### Crystals that contain magnesium, computed band gaps

This table holds calculated band gaps for 8 crystals that contain magnesium. The calculations used vdW-DF-C09 as implemented in SIESTA. All structures had been relaxed with r2SCAN prior to the calculations. The mean atomic mass requires no calculation beyond the formula.

```
crystal   structure  band gap (eV)  mean atomic mass (u)
MgBi      NiAs type          0.000                 116.6
YMgTl         P-62m          0.000                 105.9
BaMg2As2     I4/mmm          0.628                  67.2
MgHgO2         Pmmn          0.000                  64.2
MgCu4P2    P4_2/mnm          0.000                  48.6
CaMgO2         Pmmn          4.281                  24.1
KLaMgH6        P3m1          2.742                  23.2
MgO        wurtzite          3.417                  20.2
```

Where the mean atomic mass is higher, the band gap is usually smaller. BaMg2As2 runs against this: its mean atomic mass is higher than that of MgCu4P2 (67.2 u against 48.6 u), yet its band gap is larger (0.628 eV against 0.000 eV).